### Results: band gap and effective hole mass of crystals that contain zirconium

This section reports the band gap and effective hole mass of 6 crystals that contain zirconium. The values were calculated with VASP, using LAK. The geometries were taken from an earlier relaxation with PBE+D3(BJ).

| crystal | structure | band gap (eV) | hole mass (mₑ) |
|---|---|---|---|
| ZrGePb2O6 | Amm2 | 2.85 | 0.578 |
| ZrSnN2Cl2 | C2/m | 1.87 | 1.697 |
| ZrPtS4 | P2/m | 0.99 | 0.567 |
| ZrHf2TiS8 | P2/m | 0.72 | 0.595 |
| ZrSn3Se4S4 | P3m1 | 0.65 | 0.318 |
| ZrSn3Se8 | P-3m1 | 0.45 | 0.310 |

The smallest band gap was calculated for ZrSn3Se8, 0.45 eV, whereas ZrGePb2O6 reaches the largest band gap in the set, 2.85 eV. When the crystals are compared in pairs, the one with the larger band gap usually also has the larger effective hole mass.

A counterexample is ZrGePb2O6, whose band gap (2.85 eV) is larger than that of ZrSnN2Cl2 (1.87 eV) but whose effective hole mass (0.578 mₑ) is smaller than the value for ZrSnN2Cl2 (1.697 mₑ). A mean band gap of 0.79 eV is obtained for the 3 crystals that contain sulfur, compared with 1.72 eV for the others.